Each row gives the calculated mean nearest-neighbour distance and density of one of 10 crystals of space group Cmmm (SevenNet-l3i5, SevenNet).

<table>
<tr><th>crystal</th><th>mean nearest-neighbour distance (Å)</th><th>density (g/cm³)</th></tr>
<tr><td>MgZnF4</td><td>2.0240</td><td>3.9</td></tr>
<tr><td>Sc3AlN4</td><td>2.1883</td><td>4.2</td></tr>
<tr><td>LiNb2O5</td><td>2.0885</td><td>4.5</td></tr>
<tr><td>Zr2SiGeO8</td><td>1.8902</td><td>5.1</td></tr>
<tr><td>CdSnTe2</td><td>3.0712</td><td>6.6</td></tr>
<tr><td>TaVO4</td><td>2.0030</td><td>7.1</td></tr>
<tr><td>CrPbO4</td><td>1.9828</td><td>7.3</td></tr>
<tr><td>Ta2O5</td><td>1.9503</td><td>7.4</td></tr>
<tr><td>CrIrO4</td><td>1.9676</td><td>7.9</td></tr>
<tr><td>TiW</td><td>2.7352</td><td>11.9</td></tr>
</table>

No clear link between mean nearest-neighbour distance and density appears in these values. The highest density belongs to TiW (11.9 g/cm³), the lowest to MgZnF4 (3.9 g/cm³).